Survey of crystals that contain zirconium with respect to maximum atomic spin moments

Calculations with PBE in GPAW were carried out for 15 crystals that contain zirconium. The table gives the resulting maximum atomic spin moments. The mean atomic mass listed in the table is not a result of the calculations but follows directly from the chemical formula.

```
crystal,max. spin moment of an atom (μB),mean atomic mass (u)
Zr2InMo2Te8 (Imm2),0.135,116.2
ZrCo3P2 (P6/mmm),0.299,55.0
ZrTiCu2 (P4/mmm),0.340,66.5
Zr2TiNbO8 (P-4m2),0.354,37.6
Zr2CoNi2RuSi4 (C222),0.497,57.2
Sr2ZrRuO6 (I4/m),1.412,46.4
ZrTiNi2O6 (R3),1.579,35.2
Zr2HfMoO8 (P-4m2),1.672,48.7
CaZrCo10 (P6/mmm),1.674,60.1
Zr2HfMoO8 (Pmm2),1.675,48.7
ZrNbFe4 (F-43m),1.704,67.9
NaZr2CoCl11 (C2/m),2.463,43.6
ZrCrO2 (P-6),2.760,43.8
Zr3Mn3Sn2 (P-6m2),3.202,84.5
ZrFe2O4 (spinel),3.516,38.1
```

At the two ends of the range in maximum atomic spin moment are Zr2InMo2Te8, with 0.135 μB, and ZrFe2O4, with 3.516 μB. The mean atomic mass and the maximum atomic spin moment do not appear to be related in any systematic way here. Zr2TiNbO8 and ZrFe2O4 have nearly the same mean atomic mass (37.6 u and 38.1 u), yet their maximum atomic spin moments differ clearly, at 0.354 μB and 3.516 μB.